**Survey of volume per atom, effective electron mass, band gap and Young's modulus across crystals that contain selenium**

Listed below are the volume per atom, effective electron mass, band gap and Young's modulus of 8 crystals that contain selenium, as obtained from calculations at the LDA level with GPAW.

| crystal | structure | volume per atom (Å³) | electron mass (mₑ) | band gap (eV) | Young's modulus (GPa) |
|---|---|---|---|---|---|
| Li2Se | antifluorite | 16.9 | 0.36 | 2.752 | 69 |
| WMoSe4 | P-6m2 | 19.4 | 0.47 | 0.752 | 101 |
| WSe2 | P6_3/mmc | 19.5 | 0.43 | 0.840 | 103 |
| BeCd2Se3 | I-4m2 | 23.1 | 0.11 | 1.015 | 61 |
| MgZnSe2 | P3m1 | 23.3 | 0.13 | 1.594 | 55 |
| ZnGaInSe4 | I-4 | 23.9 | 0.10 | 1.079 | 61 |
| Mg4TeSe3 | P-43m | 26.9 | 0.21 | 2.029 | 40 |
| K2Se | antifluorite | 34.2 | 0.30 | 2.097 | 24 |

On the whole, a larger volume per atom is accompanied by a lower Young's modulus. One departure from the trend concerns WSe2 and Li2Se. With 19.5 Å³ against 16.9 Å³, WSe2 has the larger volume per atom, but its Young's modulus (103 GPa) is higher than that of Li2Se (69 GPa).

Calculations with LDA generally underestimate band gaps compared with measurement.